The band gaps shown below were computed for 12 crystals that contain oxygen using PBE+rVV10L in VASP. Before these calculations, the crystal structures had been relaxed with r2SCAN. Unlike the other columns, the mean atomic mass is fixed by the formula and needs no calculation.

```
crystal	structure	band gap (eV)	mean atomic mass (u)
ZnCd5O6	P-6m2	0.0	60.3
Ta2O5	Cm	3.1	63.1
TaNbO5	P1	2.7	50.6
BaSrTiPbO6	Pmm2	1.3	57.6
TiWO4	Cmmm	0.0	49.3
SrNb2PbO6	P4/mmm	0.0	57.7
SrCaNb2O6	P4/mmm	0.0	41.0
Zr3HfO8	P4/mmm	3.4	48.3
ZrHfPb2O6	Fm-3m	2.4	78.0
ScZn3InO6	R3m	1.3	41.1
CuRhO2	R-3m	0.7	49.6
Na3VO4	I-42m	3.9	23.0
```

There is no evident connection here between the band gap and the mean atomic mass. If we separate the 3 crystals that contain strontium from the rest, their mean band gap is 0.4 eV, against 1.9 eV for the others.